# Values of Fermi velocity and density of states near the Fermi level obtained for crystals of space group R3m

The following table contains the Fermi velocity and density of states near the Fermi level of 10 crystals of space group R3m. These values were obtained by calculation with PBEsol, run in GPAW 26.7.0. The structures used here had previously been relaxed with PBE. No calculation was needed for the mean atomic mass, which was derived from the formula of each crystal.

<table>
<tr><th>crystal</th><th>mean Fermi velocity (×10⁵ m/s)</th><th>mean atomic mass (u)</th><th>DOS within 0.2 eV of the Fermi level (states/eV per atom)</th></tr>
<tr><td>Si2GeC</td><td>6.488</td><td>35.2</td><td>0.21</td></tr>
<tr><td>HgPtAs2</td><td>6.135</td><td>136.4</td><td>0.53</td></tr>
<tr><td>CdPtAs2</td><td>5.937</td><td>114.3</td><td>0.54</td></tr>
<tr><td>ZnPtAs2</td><td>5.710</td><td>102.6</td><td>0.53</td></tr>
<tr><td>LiZrS2</td><td>5.165</td><td>40.6</td><td>0.38</td></tr>
<tr><td>NiSnAs2</td><td>5.163</td><td>81.8</td><td>0.63</td></tr>
<tr><td>TaVSiC</td><td>3.494</td><td>68.0</td><td>0.90</td></tr>
<tr><td>HfNbSiC</td><td>3.433</td><td>77.9</td><td>0.70</td></tr>
<tr><td>ZrTiC</td><td>3.170</td><td>50.4</td><td>0.56</td></tr>
<tr><td>HfTiC</td><td>3.148</td><td>79.5</td><td>0.61</td></tr>
</table>

On the whole, where the Fermi velocity was higher, the density of states near the Fermi level was lower. This tendency did not hold for TaVSiC and HfTiC. Although TaVSiC had the higher Fermi velocity (3.494 ×10⁵ m/s against 3.148 ×10⁵ m/s), its density of states near the Fermi level of 0.90 states/eV per atom was higher than the 0.61 states/eV per atom of HfTiC. Along the series ZnPtAs2 0.53 states/eV per atom, CdPtAs2 0.54 states/eV per atom, HgPtAs2 0.53 states/eV per atom, steps down the group did not all move the density of states near the Fermi level in the same direction.